### Calculated volume per atom and density for crystals of two elements

The numbers below are calculated, not measured: volume per atom and density for 11 crystals of two elements, obtained with EAM in LAMMPS. Only the mean atomic mass is not a result of the calculations, since it is just the formula weight divided by the number of atoms.

```
crystal	volume per atom (Å³)	density (g/cm³)	mean atomic mass (u)
FePt9 (P-6m2)	14.68	20.49	181.2
CoPt (NiAs type)	12.88	16.38	127.0
AgPt (Pm)	15.49	16.24	151.5
TiAu (P-6m2)	17.62	11.54	122.4
Ag3Pd (P-6m2)	16.49	10.83	107.5
TiMo5 (P2/m)	15.93	9.17	87.9
NiCu3 (C2/m)	11.69	8.85	62.3
Fe4Co (R-3m)	11.59	8.09	56.5
Al3Pt (Pm-3n)	15.92	7.20	69.0
AlCu3 (P-3m1)	12.98	6.96	54.4
ZrTi2 (P6/mmm)	19.54	5.30	62.3
```

There is no clear trend linking mean atomic mass and volume per atom among the entries here. The volume per atom ranges from 11.59 Å³ for Fe4Co up to 19.54 Å³ for ZrTi2. If you take the 3 entries that contain titanium, their volume per atom averages 17.70 Å³. For the others the average is 13.96 Å³.